I calculated the minimum direct gaps for 6 crystals of four elements with LDA, using FLEUR, and list the results below. Before these calculations, I relaxed all structures with PBEsol. Note on the table: the mean atomic mass is taken from the formula and is not a calculated quantity.

| crystal | structure | minimum direct gap (eV) | mean atomic mass (u) |
|---|---|---|---|
| LuYAl2O6 | P4/mmm | 3.52 | 41 |
| Ba2LaNbO6 | Fm-3m | 3.12 | 60 |
| Mg2Zn2SeS3 | P3m1 | 1.69 | 44 |
| Zn3SnSe2S2 | Cmm2 | 1.47 | 67 |
| YScIn2N4 | R3m | 1.30 | 52 |
| GePbSeS | Pmn2_1 | 0.34 | 98 |

Where the mean atomic mass is higher, the minimum direct gap tends to be smaller. Ba2LaNbO6 and Mg2Zn2SeS3 go against this: Ba2LaNbO6 has the higher mean atomic mass of the two (60 u against 44 u), yet its minimum direct gap is larger (3.12 eV against 1.69 eV). I find the largest value of minimum direct gap for LuYAl2O6, 3.52 eV, and the smallest for GePbSeS, 0.34 eV. Averaged over the 3 crystals that contain sulfur, the minimum direct gap is 1.17 eV. For the rest it is 2.65 eV.